Electron affinity, ionisation energy and band gap for films with (100) faces

The data set covers 8 films with (100) faces. For each crystal it gives electron affinity, ionisation energy and band gap, calculated with r2SCAN using GPAW. The structures used here come from an earlier relaxation with PBE.

\begin{tabular}{lrrrrr}
\hline
crystal & crystal structure & film & electron affinity (eV) & ionisation energy (eV) & band gap (eV) \\
\hline
Pb6SeS5(100) & C2/m & 19.2 Å & 4.01 & 4.412 & 0.4 \\
K2PdAs2(100) & Cmcm & 13.2 Å & 2.08 & 2.596 & 0.5 \\
SiGe(100) & Pnma & 19.6 Å, H-capped & 3.75 & 4.427 & 0.7 \\
RbAlF4(100) & P4/mbm & 5.2 Å & 1.17 & 7.878 & 6.7 \\
Al4GaP5(100) & I-4 & 4.4 Å & 5.06 & 5.981 & 0.9 \\
GeO2(100) & rutile & 11.2 Å & 6.51 & 8.822 & 2.3 \\
BeO(100) & P4\_2/mnm & 7.0 Å & 0.79 & 7.239 & 6.5 \\
PdPtS2(100) & – & 9 Å, S at the surface & 5.23 & 5.607 & 0.4 \\
\hline
\end{tabular}

The band gaps mostly follow the ionisation energies. A crystal with a higher ionisation energy usually has a larger band gap. PdPtS2(100) and K2PdAs2(100) run against this tendency. The ionisation energy of PdPtS2(100) is higher, at 5.607 eV against 2.596 eV. Yet its band gap is smaller, at 0.4 eV against 0.5 eV.